The table lists the bulk modulus, Young's modulus and mean nearest-neighbour distance of 13 crystals that contain hydrogen. All values were calculated with SevenNet-0 in SevenNet 0.13.0.

```
crystal,structure,bulk modulus (GPa),Young's modulus (GPa),mean nearest-neighbour distance (Å)
VMoH,Cm,242.1,85,1.8415
CsRb3H2Br2,I4/mmm,23.4,35,3.3766
CrHO2,Pnma,147.0,165,1.4019
BaPb3HF7,Amm2,53.5,51,2.5120
NbHN,Pmn2_1,176.9,151,1.8055
TiSnH6,Fm-3m,49.8,34,1.7923
MgAs2H4O8,P-1,23.8,33,1.3507
MnHI,P6_3/mmc,24.1,31,2.1711
Li8H6BrClO6,Pm,18.1,27,1.4727
AlHO2,Pnma,156.7,268,1.3818
Mg3CdH8,Cmmm,43.3,46,1.9065
BaSr3HF7,Amm2,54.7,66,2.5377
GaHO2,Pnma,139.2,182,1.4062
```

The bulk modulus is highest for VMoH (242.1 GPa) and lowest for Li8H6BrClO6 (18.1 GPa). Crystals with a higher Young's modulus mostly have a higher bulk modulus. The tendency does not hold for GaHO2 and VMoH. The Young's modulus of GaHO2 is higher (182 GPa, against 85 GPa for VMoH). Its bulk modulus is lower (139.2 GPa, against 242.1 GPa).